Consider 10 bismuth-doped crystals. For each of them, gap between filled and empty levels and maximum atomic spin moment were calculated with LDA, using CP2K 2026.2, and the results are collected in the table. These values were computed on structures relaxed beforehand with PBEsol.

| crystal | crystal structure | defect | gap between filled and empty levels (eV) | max. spin moment of an atom (μB) |
|---|---|---|---|---|
| ZnSnO3 | C2/m | Bi-doped, cell of 30 atoms | 0.00 | 0.221 |
| Sc2Ge2O7 | C2/m | Bi-doped, cell of 33 atoms | 0.44 | 0.236 |
| KAlGeO4 | P31c | Bi-doped, cell of 42 atoms | 0.46 | 0.246 |
| TiGeO3 | – | Bi-doped, sheet, cell of 30 atoms | 0.04 | 0.144 |
| CaCl2 | Pnnm | Bi-doped, cell of 24 atoms | 0.68 | 0.875 |
| Al2SeS | – | Bi-doped, sheet, cell of 32 atoms | 0.21 | 0.519 |
| TiMnO3 | R3c | Bi-doped, cell of 40 atoms | 0.00 | 4.478 |
| Zn3CdSeS3 | R3m | Bi-doped, cell of 32 atoms | 0.00 | 0.494 |
| ZrTiO4 | I-4m2 | Bi-doped, −1% biaxial strain in the (001) plane, cell of 30 atoms | 0.13 | 0.240 |
| MnGeO3 | R-3 | Bi-doped, cell of 40 atoms | 0.00 | 4.681 |

Both Bi-doped Sc2Ge2O7 and Bi-doped ZrTiO4 have close values of maximum atomic spin moment (0.236 μB and 0.240 μB), yet Bi-doped Sc2Ge2O7 has a gap between filled and empty levels of 0.44 eV and Bi-doped ZrTiO4 one of 0.13 eV. Plotted against each other, maximum atomic spin moment and gap between filled and empty levels would show no clear trend in this table.